Results on maximum zone-centre phonon frequency without LO shift, elastic constant C12, elastic constant C11 and density for crystals that contain barium

Listed below are the maximum zone-centre phonon frequency without LO shift, elastic constant C12, elastic constant C11 and density of 12 crystals that contain barium. All values are calculated, with MACE-MPA-0 as the method and MACE as the program.

| crystal | structure | max. phonon at Γ, no LO shift (cm⁻¹) | C12 (GPa) | C11 (GPa) | density (g/cm³) |
|---|---|---|---|---|---|
| BaSrHfVO6 | F-43m | 756 | 165.63 | 162.8 | 6.802 |
| BaTiO3 | cubic perovskite | 444 | 115.89 | 285.4 | 5.910 |
| Ba3ZrRu2O9 | P-3m1 | 707 | 110.06 | 250.8 | 6.711 |
| BaPt4Si4 | I4/m | 370 | 98.02 | 198.5 | 10.034 |
| Ba3Zr2TiO9 | P-3m1 | 749 | 95.06 | 267.9 | 5.955 |
| Ba2NbCoO6 | P4/mmm | 573 | 94.83 | 237.5 | 6.234 |
| Ba2GeSnO6 | P4/mmm | 635 | 86.37 | 234.5 | 6.841 |
| Ba3Hf2PbO9 | P4/mmm | 707 | 76.68 | 256.9 | 8.058 |
| BaAu4Sb2 | R-3m | 121 | 69.14 | 78.8 | 10.785 |
| BaCu2GeO4 | P-3m1 | 712 | 35.76 | 44.3 | 4.942 |
| Ba3CaAs2O | P4/mmm | 341 | 16.32 | 40.9 | 3.988 |
| Ba2Sr7 | P-3m1 | 96 | 7.13 | 22.8 | 2.925 |

The values of elastic constant C12 are bounded by those of BaSrHfVO6 and Ba2Sr7, at 165.63 GPa and 7.13 GPa respectively. On the whole, elastic constant C11 and elastic constant C12 move in the same direction across the table, although individual crystals depart from this. One departure from the trend concerns Ba3Hf2PbO9 and BaSrHfVO6. With an elastic constant C11 of 256.9 GPa, Ba3Hf2PbO9 lies above BaSrHfVO6 at 162.8 GPa, but its elastic constant C12, 76.68 GPa, is lower than that of BaSrHfVO6, 165.63 GPa.